# How crystals that contain lead compare in density, effective hole mass and mean nearest-neighbour distance

The density, effective hole mass and mean nearest-neighbour distance of 10 crystals that contain lead fill the table below. None of these numbers is measured. VASP 6.6.1 computes them all with LAK.

| crystal | structure | density (g/cm³) | hole mass (mₑ) | mean nearest-neighbour distance (Å) |
|---|---|---|---|---|
| Cs4CaPb3Br12 | Im-3m | 4.326 | 0.34 | 3.172 |
| PbBr2 | P4_2/mnm | 5.052 | 1.30 | 3.066 |
| PbCl2 | P4_2/mnm | 4.429 | 1.45 | 2.916 |
| ZnPbS2 | R-3m | 6.354 | 0.41 | 2.727 |
| SnPbSb2Cl2O4 | Amm2 | 5.981 | 1.42 | 2.396 |
| Sr2TiPbO6 | Fm-3m | 6.321 | 1.21 | 2.167 |
| K2GePbO4 | C2 | 4.891 | 4.50 | 2.094 |
| Ti2SnPb3O9 | Cm | 8.086 | 0.71 | 2.050 |
| ZrTiPb2O6 | Imm2 | 7.761 | 0.58 | 2.047 |
| MoPb2O5 | C2/m | 6.861 | 2.08 | 1.983 |

No crystal here has a density above that of Ti2SnPb3O9, 8.086 g/cm³, and none falls below that of Cs4CaPb3Br12, 4.326 g/cm³. Crystals with a larger mean nearest-neighbour distance mostly have a lower density.

The trend does not hold for ZnPbS2 and K2GePbO4. The mean nearest-neighbour distance of ZnPbS2 (2.727 Å) exceeds that of K2GePbO4 (2.094 Å), while the density of ZnPbS2 (6.354 g/cm³) is higher than the 4.891 g/cm³ of K2GePbO4. The mean density reaches 7.389 g/cm³ in the 3 crystals that contain titanium and 5.413 g/cm³ in the remaining crystals.